Calculated distance to the site's neighbours, maximum gap near the Fermi level and maximum atomic spin moment of niobium-doped crystals

We calculate the distance to the site's neighbours, maximum gap near the Fermi level and maximum atomic spin moment of 6 niobium-doped crystals with r2SCAN+D3(BJ)-ATM, using the unnamed code, and collect the results in the table below.

| crystal | crystal structure | defect | mean distance to neighbours (Å) | max. gap near the Fermi level (eV) | max. spin moment of an atom (μB) |
|---|---|---|---|---|---|
| AlAs | zinc blende | Nb-doped, cell of 54 atoms | 2.5427 | 0.7 | 1.31 |
| Ba2ZrSnO6 | Fm-3m | Nb-doped, cell of 40 atoms | 2.0469 | 3.5 | 0.38 |
| ZnS | P6_3mc | Nb-doped, cell of 32 atoms | 2.4428 | 1.5 | 1.65 |
| K3NaSe2O8 | P-3m1 | Nb-doped, cell of 42 atoms | 1.8437 | 4.5 | 0.47 |
| SiN2 | Pa-3 | Nb-doped, cell of 48 atoms | 2.0762 | 1.8 | 0.53 |
| GeO2 | Pbcn | Nb-doped, cell of 24 atoms | 2.0141 | 3.1 | 0.51 |

- In most cases a larger maximum atomic spin moment comes with a smaller maximum gap near the Fermi level.
- A comparison of Nb-doped ZnS and Nb-doped AlAs runs against this tendency. Nb-doped ZnS has the larger maximum atomic spin moment of the two (1.65 μB against 1.31 μB), while its maximum gap near the Fermi level (1.5 eV) is larger than that of Nb-doped AlAs (0.7 eV).
- The largest value of the maximum atomic spin moment belongs to Nb-doped ZnS (1.65 μB) and the smallest to Nb-doped Ba2ZrSnO6 (0.38 μB).